### Computed formation energy, mean nearest-neighbour distance and Debye temperature of crystals that contain niobium

Calculations with PET-MAD-S 1.6 in UPET 0.3.1 give the formation energy, mean nearest-neighbour distance and Debye temperature of 13 crystals that contain niobium. The table collects the results.

```
crystal    structure  formation energy (eV/atom)  mean nearest-neighbour distance (Å)  elastic Debye temperature (K)
TaNb       CsCl type                     -0.0064                                2.870                          185.1
Nb2W3         I4/mmm                     -0.0199                                2.773                          300.5
Nb4P4Se3S         C2                     -0.8631                                2.508                          423.0
TaNbC2          Imm2                     -0.3274                                2.274                          428.0
Ta2NbW3C5         P1                     -0.3138                                2.170                          472.6
HfNbAlC        P-3m1                     -0.6930                                2.380                          491.2
Ta3NbN5           Cm                     -1.2826                                2.103                          491.8
Nb3W3C5           Cm                     -0.3086                                2.154                          504.0
Nb4Si2CN       P-3m1                     -0.7047                                2.319                          543.8
Ta2NbN3        P-6m2                     -1.3584                                2.216                          618.1
TaNb3N4         Pmm2                     -1.3357                                2.221                          630.2
ZrNbCN          P3m1                     -1.2374                                2.255                          680.2
HfTi4NbC6       P3m1                     -0.9990                                2.199                          761.2
```

- At the top of the range lies HfTi4NbC6, with a Debye temperature of 761.2 K. At the bottom lies TaNb, with 185.1 K.
- An inverse trend is visible. Crystals with a higher formation energy mostly show a lower Debye temperature.
- Not every pair follows this. Nb3W3C5 has a formation energy of -0.3086 eV/atom, and Nb4P4Se3S one of -0.8631 eV/atom. The Debye temperature of Nb3W3C5 is higher, however, at 504.0 K compared with 423.0 K.
- Consider the 5 crystals that contain nitrogen. Their mean Debye temperature is 592.8 K. The remaining crystals average 445.7 K.